# Results for crystals of space group P3m1 that contain selenium: minimum direct gaps

For 13 crystals of space group P3m1 that contain selenium, the minimum direct gaps were calculated with WC using Elk 10.4.9, and the results are given below. A prior relaxation with PBEsol provided the crystal structures for these calculations. The mean atomic mass requires no calculation beyond the formula itself.

| crystal | mean atomic mass (u) | minimum direct gap (eV) |
|---|---|---|
| MgBeSe2 | 48 | 2.532 |
| MgPbSe2 | 97 | 1.525 |
| Zn2Pb2Te2SeS | 114 | 1.269 |
| MgCdSe2 | 74 | 1.262 |
| Zn2Be2Te2SeS | 64 | 1.007 |
| MgZnSe2 | 62 | 1.528 |
| Ge2PbTe2Se | 114 | 0.473 |
| HgPbSe2 | 141 | 0.550 |
| HgPbSeS | 130 | 0.744 |
| Pb3TeSeS | 143 | 0.346 |
| ZnCdTeSe | 96 | 0.626 |
| Ge2SnTe2Se | 100 | 0.330 |
| MgCdTeSe | 86 | 0.747 |

Where the mean atomic mass is higher, the minimum direct gap is usually smaller. The tendency does not hold for Zn2Pb2Te2SeS and ZnCdTeSe. With 114 u against 96 u, Zn2Pb2Te2SeS leads in mean atomic mass, while its minimum direct gap of 1.269 eV is larger than the 0.626 eV of ZnCdTeSe. Of all entries, MgBeSe2 has the largest minimum direct gap, 2.532 eV, and Ge2SnTe2Se the smallest, 0.330 eV.